CP2K 2026.2 was used with rev-vdW-DF2 to calculate minimum direct gaps. The calculations cover 8 crystals that contain aluminium. The table below gives the results. Before these calculations, the structures had been relaxed with PBE. The mean atomic mass is fixed by the composition. The calculations play no part in it.

```
crystal    structure  mean atomic mass (u)  minimum direct gap (eV)
Al2InSb3        P3m1                    89                     0.45
Al4SbP3          R3m                    40                     0.60
Al2InN3         Immm                    35                     2.35
LaScAl2O6     P4/mmm                    33                     2.45
YSc3Al4N8       R-3m                    28                     0.71
Al2GaN3           Cm                    28                     3.11
Al2SiGeO7         Cm                    24                     3.39
Al2O3           C2/m                    20                     4.72
```

The largest minimum direct gap in the table is that of Al2O3, 4.72 eV. The smallest is that of Al2InSb3, 0.45 eV. As a rule, the minimum direct gap is smaller in crystals whose mean atomic mass is higher. The tendency does not hold for every pair. For LaScAl2O6, the mean atomic mass is higher than for YSc3Al4N8 (33 u and 28 u), but the minimum direct gap is larger (2.45 eV and 0.71 eV).